Outward shift of the neighbours and defect formation energy of ruthenium vacancies in crystals that contain ruthenium

Listed below are 8 ruthenium vacancies in crystals that contain ruthenium together with their outward shift of the neighbours and defect formation energy. The values come from SevenNet-0 calculations performed in SevenNet.

```
crystal      crystal structure                                                               defect  mean outward shift of neighbours (Å)  defect formation energy (eV)
ZrRu2                 P6_3/mmc                           Ru vacancy (site 2 of 2), cell of 35 atoms                                -0.093                           1.9
Ru                         fcc                                         Ru vacancy, cell of 26 atoms                                -0.075                           2.0
Ni3PdRu4Si4                 Pm                           Ru vacancy (site 1 of 4), cell of 23 atoms                                -0.046                           0.6
ScRu                      R-3m  Ru vacancy, +2% biaxial strain in the (111) plane, cell of 31 atoms                                -0.023                           0.3
Al4CuRu                   R-3m                                         Ru vacancy, cell of 23 atoms                                -0.002                           1.1
RuGe                 CsCl type                                         Ru vacancy, cell of 31 atoms                                 0.006                           0.0
TiRuO4                 P-42_1m                                         Ru vacancy, cell of 23 atoms                                 0.142                           3.5
IrRu3O8                   C2/m                           Ru vacancy (site 2 of 2), cell of 23 atoms                                 0.216                           3.3
```

The defect formation energy is highest for the Ru vacancy in TiRuO4 and lowest for the Ru vacancy in RuGe, with values of 3.5 eV and 0.0 eV respectively. In this set of crystals, the outward shift of the neighbours shows no clear dependence on the defect formation energy.